Maximum shift of a host atom and density of states near the Fermi level computed for carbon interstitials

The table below lists the maximum shift of a host atom and density of states near the Fermi level of 9 carbon interstitials, all calculated with PBE in Quantum ESPRESSO.

```json
[
  {"crystal": "ZrHf3N4", "crystal structure": "I4/mmm", "defect": "C interstitial, cell of 33 atoms", "max. shift of a host atom (Å)": 1.4, "DOS within 0.4 eV of the Fermi level (states/eV per atom)": 0.286},
  {"crystal": "Hf4TiCN4", "crystal structure": "R3m", "defect": "C interstitial, cell of 31 atoms", "max. shift of a host atom (Å)": 1.3, "DOS within 0.4 eV of the Fermi level (states/eV per atom)": 0.281},
  {"crystal": "Nb3S4", "crystal structure": "P6_3/m", "defect": "C interstitial, cell of 29 atoms", "max. shift of a host atom (Å)": 0.9, "DOS within 0.4 eV of the Fermi level (states/eV per atom)": 0.314},
  {"crystal": "TaMoN2", "crystal structure": "P-3m1", "defect": "C interstitial, cell of 37 atoms", "max. shift of a host atom (Å)": 0.9, "DOS within 0.4 eV of the Fermi level (states/eV per atom)": 0.364},
  {"crystal": "V", "crystal structure": "bcc", "defect": "C interstitial, cell of 33 atoms", "max. shift of a host atom (Å)": 0.4, "DOS within 0.4 eV of the Fermi level (states/eV per atom)": 1.406},
  {"crystal": "LaSe", "crystal structure": "rock salt", "defect": "C interstitial, cell of 33 atoms", "max. shift of a host atom (Å)": 0.4, "DOS within 0.4 eV of the Fermi level (states/eV per atom)": 0.502},
  {"crystal": "LaFeSi", "crystal structure": "P4/nmm", "defect": "C interstitial, cell of 25 atoms", "max. shift of a host atom (Å)": 0.2, "DOS within 0.4 eV of the Fermi level (states/eV per atom)": 0.876},
  {"crystal": "Ti2AlN", "crystal structure": "P6_3/mmc", "defect": "C interstitial, cell of 33 atoms", "max. shift of a host atom (Å)": 0.2, "DOS within 0.4 eV of the Fermi level (states/eV per atom)": 0.478},
  {"crystal": "Hf", "crystal structure": "fcc", "defect": "C interstitial, cell of 28 atoms", "max. shift of a host atom (Å)": 0.0, "DOS within 0.4 eV of the Fermi level (states/eV per atom)": 1.343}
]
```

There is a general tendency for the maximum shift of a host atom to be smaller where the density of states near the Fermi level is higher. A counterexample is the C interstitial in V, whose density of states near the Fermi level (1.406 states/eV per atom) is higher than that of the C interstitial in LaFeSi (0.876 states/eV per atom) but whose maximum shift of a host atom (0.4 Å) is larger than the value for the C interstitial in LaFeSi (0.2 Å).